### Screening of crystals that contain indium: minimum direct gaps

Calculations with HSEsol in the unnamed code provided the minimum direct gaps of 20 crystals that contain indium, which are presented in the following table. The crystal structures used in these calculations had previously been relaxed with r2SCAN. Unlike the other columns, the mean atomic mass is not a result of the calculations but is obtained from the formula of each crystal. Whether all of these crystals can actually be made is not shown by calculations of this kind, and some of them exist only on paper.

```
crystal      structure  minimum direct gap (eV)  mean atomic mass (u)
GaIn2Sb3         I-4m2                     0.19                 110.8
AlGa2In3Sb6       C222                     0.49                 103.5
In3As2P           P3m1                     0.50                  87.5
In2AsP            P3m1                     0.65                  83.9
AlGaIn4As6          Cm                     0.70                  83.8
InAgSe2          I-42d                     0.80                  95.2
GaIn2N3          I-4m2                     0.97                  56.9
Ga3InAsP3         Amm2                     1.65                  61.5
YSc2InN4         I-4m2                     1.77                  43.7
AlInO3          I4/mcm                     2.10                  38.0
GaInAg2O4         C2/m                     2.15                  58.0
AlInBN3           P3m1                     2.22                  32.4
Y2ScInN4            Cm                     2.24                  49.2
AlIn2N3           C2/m                     2.26                  49.8
Sc2InN3          P-3m1                     2.60                  41.1
GaInCu2O4        P-3m1                     2.95                  47.0
ScInCu2O4        P-3m1                     3.02                  43.9
NaInSnO4        Pmc2_1                     3.25                  45.8
AlInCu2O4        P-3m1                     3.30                  41.6
Li2GaInO4         C2/m                     4.67                  32.8
```

Of all entries, Li2GaInO4 has the largest minimum direct gap and GaIn2Sb3 the smallest minimum direct gap, at 4.67 eV and 0.19 eV respectively. Crystals with a larger minimum direct gap tend to have a lower mean atomic mass, although the trend is not without exceptions. An exception is GaInCu2O4. Its minimum direct gap (2.95 eV) is larger than that of AlInO3 (2.10 eV), yet its mean atomic mass, 47.0 u, is higher than the 38.0 u of AlInO3. The comparison of NaInSnO4 with AlInBN3 gives a further exception. With 3.25 eV, the minimum direct gap of NaInSnO4 is larger than the 2.22 eV of AlInBN3, whereas the mean atomic mass of NaInSnO4, at 45.8 u, is higher than that of AlInBN3, at 32.4 u. Of the crystals in the table, 7 contain oxygen. Their minimum direct gap averages 3.06 eV, against 1.31 eV for the others.